### The band gap, lattice parameter a and density of crystals of space group R-3m

None of the numbers below were measured. The band gap, lattice parameter a and density of these 6 crystals of space group R-3m were calculated with revPBE+D3(BJ) in SIESTA.

\begin{tabular}{lrrr}
\hline
crystal & band gap (eV) & a (Å) & density (g/cm³) \\
\hline
Sr2BBrN2 & 2.758 & 4.091 & 3.79 \\
K2Na3F5 & 6.280 & 3.498 & 2.62 \\
Na3Ag2F5 & 1.790 & 3.307 & 4.60 \\
NaInSe2 & 1.157 & 3.988 & 5.20 \\
Na3Li2F5 & 7.095 & 3.111 & 2.73 \\
Cs2O & 1.158 & 4.180 & 4.60 \\
\hline
\end{tabular}

No crystal in the table exceeds the band gap of Na3Li2F5, at 7.095 eV, and none falls below that of NaInSe2, at 1.157 eV. Here density and band gap pull in opposite directions. Where the density is higher, the band gap is usually smaller. Na3Li2F5 and K2Na3F5 go against this trend. Na3Li2F5 has the higher density (2.73 g/cm³ against 2.62 g/cm³), yet its band gap is larger, at 7.095 eV against 6.280 eV. The 3 crystals that contain fluorine have a mean band gap of 5.055 eV, compared with 1.691 eV for the rest.